The following 8 crystals of three elements were calculated with LDA in GPAW 26.7.0, and the table reports their band gaps. The geometries were taken from an earlier relaxation performed with PBEsol. Of the quantities listed, the mean atomic mass is the one determined by the formula and not by the calculations.

```
crystal,structure,mean atomic mass (u),band gap (eV)
InCoAu,P6_3/mmc,123.6,0.000
Cd4SeS3,P-43m,78.1,0.724
Cd7HgS8,Cm,77.7,0.710
Au2IO3,R-3m,94.8,0.000
AlC2N,P222_1,16.3,0.512
Pt3SnTe8,C2/m,143.7,0.000
Hg2TeS,P-4m2,140.2,0.000
Cs2HgCl4,P2_1,86.9,2.835
```

Averaged over the 3 crystals that contain mercury, the band gap is 1.182 eV. The remaining crystals average 0.247 eV. A higher mean atomic mass usually goes with a smaller band gap in this table. Cs2HgCl4 and AlC2N run counter to this tendency. Cs2HgCl4 has the higher mean atomic mass of the two, 86.9 u against 16.3 u, but a larger band gap, 2.835 eV against 0.512 eV.